## Calculated maximum shift of a host atom and defect formation energy in oxygen vacancies

Calculated maximum shift of a host atom and defect formation energy are given here for 10 oxygen vacancies. The method is PBE, and the program is VASP.

| crystal | crystal structure | defect | max. shift of a host atom (Å) | defect formation energy (eV) |
|---|---|---|---|---|
| Hf2SiGeO8 | I-4 | O vacancy (next to 1 Ge), cell of 23 atoms | 0.35 | 3.79 |
| CuScO2 | R-3m | O vacancy, cell of 27 atoms | 0.36 | 5.16 |
| Hf3NbO8 | Pmm2 | O vacancy (site 6 of 6), cell of 23 atoms | 0.11 | 6.01 |
| Ta2O5 | Cmmm | O vacancy (site 1 of 3), cell of 27 atoms | 0.20 | 5.76 |
| Mg3ZnO4 | P4/mmm | O vacancy (site 3 of 3), +1.6% biaxial strain in the (001) plane, cell of 31 atoms | 0.27 | 5.26 |
| LiNbGeO5 | Pnma | O vacancy (site 1 of 4), cell of 31 atoms | 0.42 | 3.19 |
| K2TaNbO6 | P4mm | O vacancy (next to 1 Ta), cell of 29 atoms | 0.21 | 5.63 |
| ZnBeO2 | P3m1 | O vacancy (next to 1 Be), cell of 35 atoms | 0.32 | 3.02 |
| K3TaNb2O9 | P4mm | O vacancy (site 3 of 6), cell of 29 atoms | 0.10 | 5.59 |
| Sr2TiTaO6 | P4/mmm | O vacancy (next to 1 Ta and 1 Ti), cell of 29 atoms | 0.15 | 6.22 |

In most pairs of crystals, the one with the larger maximum shift of a host atom has the lower defect formation energy. Compare the O vacancy in CuScO2 with the O vacancy in ZnBeO2. The maximum shift of a host atom of the O vacancy in CuScO2 is larger: 0.36 Å against 0.32 Å. The defect formation energy of the O vacancy in CuScO2 is higher: 5.16 eV against 3.02 eV. The 4 crystals that contain tantalum have a mean maximum shift of a host atom of 0.17 Å. For the others the mean is 0.30 Å. The defects are neutral. Their energies refer to atoms exchanged with the pure elements.